# Point defects in crystals that contain tantalum: maximum atomic spin moment and gap between filled and empty levels

All values in the table were calculated with DD-RSH-CAM using the unnamed plane-wave code. They cover the maximum atomic spin moment and gap between filled and empty levels of 8 point defects in crystals that contain tantalum. The structures used here come from an earlier relaxation with r2SCAN.

| crystal | crystal structure | defect | max. spin moment of an atom (μB) | gap between filled and empty levels (eV) |
|---|---|---|---|---|
| ScHfTaO6 | P4_2nm | Ta vacancy, cell of 35 atoms | 1.31 | 2.9 |
| ScTaO4 | P2/c | Mo-doped, cell of 24 atoms | 0.61 | 3.3 |
| Ta2O5 | Cmmm | 25% Mo | 0.62 | 2.3 |
| YTaO4 | P2/c | Sn-doped, cell of 24 atoms | 0.44 | 0.9 |
| LiTaO3 | R3c | Se-doped, cell of 40 atoms | 0.41 | 0.0 |
| Y3TaO7 | Cmcm | Hf-doped, cell of 44 atoms | 0.41 | 2.6 |
| TaInO4 | P2/c | 3.12% H | 0.15 | 1.5 |
| MgTa2O6 | P4_2/mnm | Ru-doped, cell of 36 atoms | 2.04 | 3.8 |

A larger gap between filled and empty levels mostly goes with a larger maximum atomic spin moment. The trend does not hold for Hf-doped Y3TaO7 compared with Sn-doped YTaO4. With a gap between filled and empty levels of 2.6 eV against 0.9 eV, Hf-doped Y3TaO7 still has the smaller maximum atomic spin moment, 0.41 μB against 0.44 μB. Ru-doped MgTa2O6 marks the upper end of the maximum atomic spin moment range with 2.04 μB, and TaInO4 with 3.12% H the lower end with 0.15 μB.